## Summary of density and volume per atom in crystals that contain tantalum

The table lists the density and volume per atom of 10 crystals that contain tantalum, calculated with PBE+D3(BJ) in VASP. The mean atomic mass is not a calculated result but follows from the formula. Not all of these crystals are necessarily possible to make, since some exist only on paper, and calculations of this kind cannot decide this.

```
crystal     structure  density (g/cm³)  volume per atom (Å³)  mean atomic mass (u)
TaSbI            P3m1             9.27                25.651                   143
Ta2TeSe3         P3m1             9.14                21.992                   121
TaAsI            P3m1             9.11                23.256                   128
TaW3Se4S4       P-6m2             8.61                18.911                    98
TaPI             P3m1             8.45                22.203                   113
TaNb3Te8         P2/m             7.99                25.645                   123
Ta2Re2SeS7       P3m1             7.90                18.185                    86
Ta2SeS4          C2/m             6.75                20.012                    81
TaMo3TeS7          Cm             6.16                18.450                    68
TaVO5          P2_1/m             6.09                12.151                    45
```

In this set, the volume per atom is largest for TaSbI (25.651 Å³) and smallest for TaVO5 (12.151 Å³). Looking across the table, mean atomic mass and volume per atom mostly move together, a higher mean atomic mass usually meaning a larger volume per atom. Despite a mean atomic mass of 121 u, higher than the 113 u of TaPI, Ta2TeSe3 has a volume per atom of 21.992 Å³, which is smaller than the 22.203 Å³ of TaPI.